## Crystals that contain aluminium: density, mean nearest-neighbour distance and formation energy

The table below lists density, mean nearest-neighbour distance and formation energy for 9 crystals that contain aluminium, calculated with PET-OMat-S in UPET. The average atomic mass column is taken from the chemical formula, not computed.

```
crystal	density (g/cm³)	mean nearest-neighbour distance (Å)	mean atomic mass (u)	formation energy (eV/atom)
GaAlP2 (Pmn2_1)	3.2	2.3812	40	-0.5199
AlB3SbN3 (Cm)	3.7	1.6828	28	-0.3867
TiAl (C2/m)	3.8	2.7375	37	-0.3601
Al2GaBN4 (P3m1)	4.0	1.7812	24	-0.9154
Ti2Al5Co (P4/mmm)	4.0	2.6886	36	-0.4205
Ti2AlGa (Pmmm)	5.0	2.8074	48	-0.4449
Nb4AlGaC2 (P-6m2)	6.9	2.3619	62	-0.5420
AlRu (R-3m)	7.5	2.5856	64	-0.3525
AlCoAg2 (Heusler)	8.3	2.6997	75	0.1603
```

The density of AlCoAg2 is the highest in the set (8.3 g/cm³), and that of GaAlP2 is the lowest (3.2 g/cm³). As a rule, density and mean atomic mass go up together here: a higher density mostly comes with a higher mean atomic mass.

The tendency breaks for Al2GaBN4 and GaAlP2. Although the density of Al2GaBN4 (4.0 g/cm³) is higher than that of GaAlP2 (3.2 g/cm³), the mean atomic mass of Al2GaBN4 (24 u) is lower than that of GaAlP2 (40 u). The volume per atom explains it. GaAlP2 has 20.89 Å³ per atom and Al2GaBN4 has 9.81 Å³. That is enough to make GaAlP2 the less dense of the two despite its heavier atoms.